Computed density, density of states near the Fermi level and Fermi velocity of crystals of two elements

Below are 18 crystals of two elements. Their density, density of states near the Fermi level and Fermi velocity come from RPBE calculations carried out in SIESTA.

```
crystal     structure  density (g/cm³)  DOS within 0.2 eV of the Fermi level (states/eV per atom)  mean Fermi velocity (×10⁵ m/s)
MoC           WC type            8.527                                                        0.2                           5.448
AlCu          WC type            5.370                                                        0.2                           8.906
MgB2           P6/mmm            2.568                                                        0.2                           8.237
Al2Re       CdI2 type            9.009                                                        0.2                           7.947
Hf2Au          I4/mmm           14.580                                                        0.4                           4.873
MoP           WC type            7.134                                                        0.4                           5.884
Hf2Ag          I4/mmm           12.054                                                        0.4                           4.526
TaC          P6_3/mmc           12.005                                                        0.4                           6.372
NiSi        NiAs type            5.445                                                        0.5                           6.725
AlCo        CsCl type            6.016                                                        0.5                           2.992
CaN2           I4/mmm            2.768                                                        0.5                           5.036
ScSi             Cmcm            3.279                                                        0.5                           4.216
WMo              Cmmm           14.324                                                        0.5                           7.475
MgN2           I4/mmm            2.749                                                        0.6                           3.904
ZnN2           I4/mmm            2.440                                                        0.6                           5.017
Al3W           I4/mmm            7.170                                                        0.7                           3.771
Ta2Co    antifluorite           13.130                                                        1.1                           3.340
V2Co     antifluorite            6.097                                                        1.8                           2.256
```

The density of states near the Fermi level does not follow the density in any clear way here. Among these crystals, ZnN2 has the lowest density, 2.440 g/cm³, while that of Hf2Au is highest, 14.580 g/cm³.